# Table of work function and density of states near the Fermi level for films that contain tungsten

The table lists the work function and density of states near the Fermi level of 13 films that contain tungsten. I calculated all values with PBEsol in VASP.

| crystal | crystal structure | film | work function (eV) | DOS within 0.2 eV of the Fermi level (states/eV per atom) |
|---|---|---|---|---|
| NiW3(111) | Cu3Au type | 6.7 Å | 5.1 | 1.21 |
| AgW2(001) | Fmmm | 6.9 Å | 5.6 | 0.96 |
| TiCu2AgW(110) | I4mm | 7.7 Å | 4.3 | 0.95 |
| WPb2(0001) | P6_222 | 10.1 Å | 4.2 | 0.86 |
| WP(110) | I4_1md | 5.7 Å | 4.7 | 0.79 |
| Cr3W2B10(11-20) | – | 7 Å, W at the surface | 5.2 | 0.70 |
| WMoB2(100) | I-4m2 | 4.7 Å | 4.5 | 0.64 |
| Nb2WCN2(010) | Amm2 | 7.3 Å | 4.2 | 0.49 |
| TaWMo2Si8(010) | Cmm2 | 7.9 Å | 4.4 | 0.46 |
| TiWC2(11-20) | R-3m | 6.1 Å | 4.3 | 0.44 |
| TaNb2WO8(010) | Cmm2 | 10.5 Å | 4.2 | 0.40 |
| Ti3WC4(11-20) | R-3m | 7.6 Å | 4.1 | 0.37 |
| Ti2Al3WSi3(100) | – | 8 Å, Al at the surface | 3.4 | 0.34 |

Crystals with a higher density of states near the Fermi level mostly have a larger work function as well. Against this trend, WPb2(0001) has a work function of 4.2 eV, which is smaller than the 4.4 eV of TaWMo2Si8(010), although its density of states near the Fermi level of 0.86 states/eV per atom is higher than the 0.46 states/eV per atom of TaWMo2Si8(010).

For AgW2(001) the work function is 5.6 eV and for TiCu2AgW(110) it is 4.3 eV, a clear difference, even though their density of states near the Fermi level values, 0.96 states/eV per atom and 0.95 states/eV per atom, are nearly the same. The mean work function is 4.0 eV for the 4 crystals that contain titanium and 4.7 eV for all other crystals in the table.